The following substitution energy, change in volume per atom, distance to the site's neighbours and density of states near the Fermi level of 6 point defects in crystals that contain nickel were calculated with the unnamed plane-wave code at the HSE06 level.

| crystal | crystal structure | defect | substitution energy (eV) | change in volume (%) | mean distance to neighbours (Å) | DOS within 0.4 eV of the Fermi level (states/eV per atom) |
|---|---|---|---|---|---|---|
| Ni4W | I4/m | Au-doped, cell of 30 atoms | 0.591 | 2.13 | 2.60 | 0.5 |
| V3Ni | Pm-3n | Mo-doped, cell of 32 atoms | 0.422 | 0.70 | 2.71 | 0.8 |
| CaNiGe | P4/nmm | Ga-doped, cell of 24 atoms | 0.293 | 0.72 | 2.43 | 0.5 |
| NiSi2 | fluorite | Sc-doped, cell of 24 atoms | 2.611 | 5.58 | 2.60 | 0.2 |
| HfNi2Si2 | I4/mmm | Mn-doped, cell of 25 atoms | 2.302 | 0.13 | 2.24 | 0.3 |
| ZrNi2Si2 | I4/mmm | Fe-doped, cell of 25 atoms | 1.663 | -0.24 | 2.25 | 0.4 |

Among these crystals, the highest density of states near the Fermi level belongs to Mo-doped V3Ni and the lowest density of states near the Fermi level to Sc-doped NiSi2. Where the substitution energy is higher, the density of states near the Fermi level is mostly lower. Compare Mo-doped V3Ni with Ga-doped CaNiGe: the substitution energy is 0.422 eV against 0.293 eV, while the density of states near the Fermi level is 0.8 states/eV per atom against 0.5 states/eV per atom, so the density of states near the Fermi level of Mo-doped V3Ni is higher despite its higher substitution energy.